The lattice parameter c and mean nearest-neighbour distance of 10 crystals of the NiAs type were calculated with VASP at the PBE+rVV10L level and are collected in the table. Note on the columns: the mean atomic mass is taken from the formula, not calculated.

| crystal | mean atomic mass (u) | c (Å) | mean nearest-neighbour distance (Å) |
|---|---|---|---|
| BiSe | 143.98 | 8.3939 | 3.0761 |
| TaN | 97.48 | 5.6240 | 2.2147 |
| InSe | 96.90 | 7.2908 | 2.9560 |
| SbSe | 100.37 | 8.2206 | 2.9990 |
| AuSn | 157.84 | 5.6193 | 2.8504 |
| AgAu | 152.42 | 5.4819 | 2.7634 |
| PdSb | 114.09 | 5.6509 | 2.7684 |
| ZrN | 52.62 | 5.4816 | 2.2939 |
| NbN | 53.46 | 5.6004 | 2.2245 |
| BN | 12.41 | 4.0179 | 1.7568 |

The largest lattice parameter c belongs to BiSe (8.3939 Å), the smallest lattice parameter c to BN (4.0179 Å). The lattice parameter c generally follows the mean nearest-neighbour distance: where one is larger, the other is usually larger. Compare AgAu and TaN: 2.7634 Å against 2.2147 Å for the mean nearest-neighbour distance, but 5.4819 Å against 5.6240 Å for the lattice parameter c, so the lattice parameter c of AgAu is smaller despite its larger mean nearest-neighbour distance.